### Calculated ionisation energy, layer spacing, minimum direct gap and electron affinity of sheets that contain selenium

Calculations with r2SCAN+rVV10 in the unnamed plane-wave code were performed for 10 sheets that contain selenium, and the resulting ionisation energy, layer spacing, minimum direct gap and electron affinity are collected in the table below.

| crystal | form | ionisation energy (eV) | layer spacing (Å) | minimum direct gap (eV) | electron affinity (eV) |
|---|---|---|---|---|---|
| In2Se3 | 2 layers | 5.69 | 7.094 | 1.2 | 4.452 |
| In2SeS | 2 layers | 6.12 | 8.336 | 1.7 | 4.463 |
| AgBiP2Se6 | 2 layers | 5.74 | 6.745 | 1.9 | 3.966 |
| PbSeO3 | 3 layers | 5.99 | 4.195 | 3.6 | 2.452 |
| Sn3Se3S | 2 layers | 4.95 | 8.813 | 0.4 | 4.639 |
| MoSe2 | 3 layers | 5.28 | 6.570 | 1.5 | 4.100 |
| HfSe2 | 2 layers | 5.89 | 6.221 | 1.8 | 5.003 |
| InSe | turned 180°, Se over In | 5.94 | 8.481 | 1.6 | 4.422 |
| Ga3SeS2 | 2 layers | 5.96 | 7.857 | 2.3 | 3.653 |
| MoSeS | 2 layers | 5.52 | 6.433 | 1.6 | 4.287 |

A larger minimum direct gap tends to go with a higher ionisation energy in this table. AgBiP2Se6 and In2SeS run against this tendency. Although AgBiP2Se6 has the larger minimum direct gap (1.9 eV, compared with 1.7 eV for In2SeS), its ionisation energy of 5.74 eV is lower than the 6.12 eV of In2SeS. The minimum direct gap ranges from 0.4 eV for Sn3Se3S to 3.6 eV for PbSeO3.